### Crystals of four elements and their density and band gap

Below, 9 crystals of four elements are compared by their density and band gap. Every entry is a calculated result, obtained with PBEsol in CP2K.

| crystal | density (g/cm³) | band gap (eV) |
|---|---|---|
| Rb4PdPtCl8 (I4/mmm) | 3.4 | 1.43 |
| Sc2AlGaSe6 (R3) | 4.8 | 0.74 |
| ScPb2PS6 (Fm-3m) | 5.4 | 0.00 |
| Ti3WPb3O12 (R3) | 5.6 | 3.45 |
| GaInSbN (Cm) | 6.8 | 0.00 |
| TiW2MoSi8 (Cmmm) | 7.5 | 0.00 |
| Pb4TeSe2S (C2/m) | 8.0 | 0.37 |
| Ba2SrHf3O9 (P-3m1) | 8.2 | 3.55 |
| Hf2TiN2O (I4/mmm) | 11.6 | 0.00 |

The density and the band gap appear to vary independently of each other within this set. The 3 crystals that contain oxygen have a mean band gap of 2.33 eV. For the others, the mean is 0.42 eV.